# Results for crystals of space group P6_3/mmc: minimum direct gaps

The table lists the minimum direct gaps of 11 crystals of space group P6_3/mmc, calculated with PBEsol in Elk. These calculations start from structures relaxed with another method, r2SCAN. Values of mean atomic mass follow from each formula and are not outputs of the calculations.

| crystal | minimum direct gap (eV) | mean atomic mass (u) |
|---|---|---|
| LiO | 2.06 | 11 |
| NaBeP | 1.72 | 21 |
| LiNbO2 | 1.64 | 33 |
| NaBeSb | 1.54 | 51 |
| NaBeAs | 1.40 | 36 |
| ScN | 1.09 | 29 |
| Si | 0.97 | 28 |
| YN | 0.90 | 51 |
| KZnP | 0.86 | 45 |
| NaBeBi | 0.70 | 80 |
| Na3Sb | 0.41 | 48 |

The largest minimum direct gap in the table belongs to LiO (2.06 eV), the smallest to Na3Sb (0.41 eV). Most crystals with a higher mean atomic mass show a smaller minimum direct gap, although the pattern is not strict. Against this tendency, NaBeSb combines a higher mean atomic mass than Si (51 u against 28 u) with a minimum direct gap that is larger (1.54 eV against 0.97 eV). The series NaBeP 1.72 eV, NaBeAs 1.40 eV, NaBeSb 1.54 eV, NaBeBi 0.70 eV changes only one element, down its group, yet the minimum direct gap goes up at some steps and down at others.